### Data set: maximum gap near the Fermi level and change in volume per atom of point defects in crystals that contain oxygen

We calculate the maximum gap near the Fermi level and change in volume per atom of 15 point defects in crystals that contain oxygen with r2SCAN, running GPAW, and collect the results in this table.

| crystal | crystal structure | defect | max. gap near the Fermi level (eV) | change in volume (%) |
|---|---|---|---|---|
| ZrGeO4 | Pmn2_1 | Ta-doped, cell of 24 atoms | 2.4 | −0.284 |
| ScTaPb2O6 | Pmm2 | 16.7% Cl | 2.0 | 24.317 |
| SrSiO3 | cubic perovskite | Ca-doped, cell of 40 atoms | 3.8 | −0.855 |
| WO3 | P4/nmm | 12.5% Nb | 1.3 | 1.251 |
| Zr3TiO8 | I-42m | F-doped, cell of 24 atoms | 3.4 | 1.407 |
| SiGe3O8 | Pmmm | Sb-doped, cell of 48 atoms | 2.5 | 3.100 |
| SiGeO4 | P-42_1m | Sn-doped, cell of 24 atoms | 3.6 | 3.728 |
| GeSnO4 | P-42_1m | In-doped, cell of 24 atoms | 2.0 | 1.460 |
| ZrO2 | Pca2_1 | 12.5% N | 1.9 | 1.463 |
| Y2O3 | P-3m1 | 16.7% N | 2.8 | 1.612 |
| Mg3ZnO4 | Pm-3m | Al-doped, cell of 32 atoms | 2.7 | 1.005 |
| ZnO | zinc blende | 12.5% N | 1.0 | −0.235 |
| Ta2O5 | C2/m | 25% Sn | 2.5 | 13.221 |
| LiTaO3 | R-3 | 25% W | 3.6 | −0.839 |
| Cs2Al2As2O7 | Imm2 | Cl-doped, cell of 26 atoms | 3.7 | 5.740 |

ScTaPb2O6 with 16.7% Cl has the largest change in volume per atom in the table, at 24.317 %, and Ca-doped SrSiO3 has the smallest, at −0.855 %. The maximum gap near the Fermi level varies without any clear dependence on the change in volume per atom.